### Calculated values of distance to the site's neighbours and change in volume per atom for point defects in crystals that contain lead

Using MACE, MACE-MPA-0 calculations were carried out for 19 point defects in crystals that contain lead. The table holds their calculated distance to the site's neighbours and change in volume per atom.

| crystal | crystal structure | defect | mean distance to neighbours (Å) | change in volume (%) |
|---|---|---|---|---|
| MoPbO4 | I4_1/a | W-doped, cell of 24 atoms | 1.83 | 0.1 |
| GaPbBO4 | Pnma | Si-doped, cell of 28 atoms | 1.84 | −3.4 |
| ZrTiPb2O6 | Pmm2 | Hf-doped, cell of 40 atoms | 2.06 | −2.2 |
| TaFePb2O6 | Fm-3m | Zr-doped, cell of 40 atoms | 2.09 | 2.0 |
| HfTiPb2O6 | Amm2 | Zr-doped, cell of 40 atoms | 2.12 | 0.7 |
| Ni3Pb2S2 | R-3m | 12.5% P | 2.20 | 0.3 |
| TiSnPb2O6 | P4mm | In-doped, cell of 40 atoms | 2.24 | −0.2 |
| BaPbO3 | I4/mcm | 8.33% F | 2.34 | 2.6 |
| SrTi2PbO6 | P4mm | 8.33% Cl | 2.38 | 14.3 |
| PbF2 | fluorite | Sb-doped, cell of 24 atoms | 2.50 | 1.0 |
| Ge7Pb | P3m1 | Al-doped, cell of 32 atoms | 2.51 | 0.3 |
| Ba5Al5Pb | P-6m2 | Ga-doped, cell of 33 atoms | 2.70 | −0.3 |
| Pb5Se4S | Immm | 12.5% P | 2.95 | −1.6 |
| Nb6SnPb | Pm-3 | In-doped, cell of 32 atoms | 3.00 | 0.1 |
| PbSe | rock salt | 6.25% Ag | 3.01 | −2.0 |
| Sn4PbSe5 | I4/mmm | 12.5% Ga | 3.02 | −1.7 |
| Pb5Te3Se2 | R-3m | Li-doped, cell of 30 atoms | 3.06 | −2.0 |
| Au2PbP2 | Cmcm | 16.7% Al | 3.10 | −1.4 |
| PbTe | rock salt | Br-doped, cell of 32 atoms | 3.37 | 0.7 |

Of all entries, SrTi2PbO6 with 8.33% Cl gave the largest change in volume per atom (14.3 %) and Si-doped GaPbBO4 the smallest (−3.4 %). Sorting by the distance to the site's neighbours did not bring the change in volume per atom into any clear order here. The distance to the site's neighbours hardly differed between BaPbO3 with 8.33% F (2.34 Å) and SrTi2PbO6 with 8.33% Cl (2.38 Å), while the change in volume per atom did: 2.6 % against 14.3 %.